## Computed minimum direct gaps for a set of crystals of space group P3m1 that contain antimony

Using CP2K with PBE, I calculated the minimum direct gaps of 16 crystals of space group P3m1 that contain antimony, and these are the values. Unlike the other columns, the mean atomic mass follows directly from the formula.

```json
[
  {"crystal": "Ca2SbCl", "mean atomic mass (u)": 59.3, "minimum direct gap (eV)": 1.45},
  {"crystal": "AlB2SbP2", "mean atomic mass (u)": 38.7, "minimum direct gap (eV)": 0.55},
  {"crystal": "Al2SbAs", "mean atomic mass (u)": 62.7, "minimum direct gap (eV)": 0.25},
  {"crystal": "GaSbN2", "mean atomic mass (u)": 54.9, "minimum direct gap (eV)": 0.67},
  {"crystal": "InBSbP", "mean atomic mass (u)": 69.6, "minimum direct gap (eV)": 0.47},
  {"crystal": "CsAu3SbCl", "mean atomic mass (u)": 146.8, "minimum direct gap (eV)": 0.89},
  {"crystal": "HfCdSbN", "mean atomic mass (u)": 106.7, "minimum direct gap (eV)": 0.60},
  {"crystal": "Al3Sb2P", "mean atomic mass (u)": 59.2, "minimum direct gap (eV)": 0.24},
  {"crystal": "Al3Sb2As", "mean atomic mass (u)": 66.6, "minimum direct gap (eV)": 0.35},
  {"crystal": "Pb2SbBr", "mean atomic mass (u)": 154.0, "minimum direct gap (eV)": 0.67},
  {"crystal": "YGaSb2", "mean atomic mass (u)": 100.5, "minimum direct gap (eV)": 0.26},
  {"crystal": "Al2SbP", "mean atomic mass (u)": 51.7, "minimum direct gap (eV)": 0.18},
  {"crystal": "B3SbAsP", "mean atomic mass (u)": 43.3, "minimum direct gap (eV)": 1.42},
  {"crystal": "LuY2Ni3Sb3", "mean atomic mass (u)": 99.3, "minimum direct gap (eV)": 0.94},
  {"crystal": "K2Sn2SbAs", "mean atomic mass (u)": 85.4, "minimum direct gap (eV)": 0.38},
  {"crystal": "Al3GaSb4", "mean atomic mass (u)": 79.7, "minimum direct gap (eV)": 0.38}
]
```

Ca2SbCl has the largest minimum direct gap in the table (1.45 eV), and Al2SbP has the smallest minimum direct gap (0.18 eV). I find no clear link between the minimum direct gap and the mean atomic mass in this set. Taking the 6 crystals that contain aluminium separately, I get a mean minimum direct gap of 0.33 eV. The other crystals average 0.78 eV.